**Band gap and effective hole mass of crystals of space group Cm**

For 19 crystals of space group Cm, band gap and effective hole mass were calculated with PBE+D3(BJ), using Quantum ESPRESSO. The results are collected below. Mean atomic mass follows from the formula alone and is not a result of the calculations. With PBE+D3(BJ), calculated band gaps usually come out smaller than in experiment. These results do not establish that all of the crystals can be synthesized, and some exist only as calculated structures.

```
crystal,mean atomic mass (u),band gap (eV),hole mass (mₑ)
In8Se5S3,88,0.46,0.15
In3Se2S,89,0.45,0.15
GaIn3Se3S,85,0.50,0.18
GaIn2Se2S,82,0.62,0.21
GaAsP2,52,0.36,0.27
AlGa2In3Se6,82,0.93,0.29
Al2GaIn3Se6,78,1.01,0.30
Bi4Te3S3,131,0.49,0.31
GaInSeS,74,1.05,0.32
GaB3AsN3,27,0.31,0.38
Bi2IBr,156,0.41,0.52
Sn5Se7S3,83,0.58,0.73
AlInS3,48,1.07,0.77
Cd2SbPS6,57,1.28,0.77
Bi2I3Br3,130,2.30,0.85
Al2BAsN4,24,0.75,1.01
ZnCdBr2Cl2,68,3.07,1.13
Bi2I5Br,142,2.16,1.22
Br2Cl3F3,40,1.66,3.50
```

The mean effective hole mass is 1.44 mₑ among the 5 crystals that contain bromine and 0.42 mₑ among the others. Most crystals with a larger effective hole mass also have a larger band gap, with some exceptions. Compare GaB3AsN3 and GaIn3Se3S. With 0.38 mₑ, the effective hole mass of GaB3AsN3 is larger than the 0.18 mₑ of GaIn3Se3S, yet its band gap, 0.31 eV, is smaller than 0.50 eV.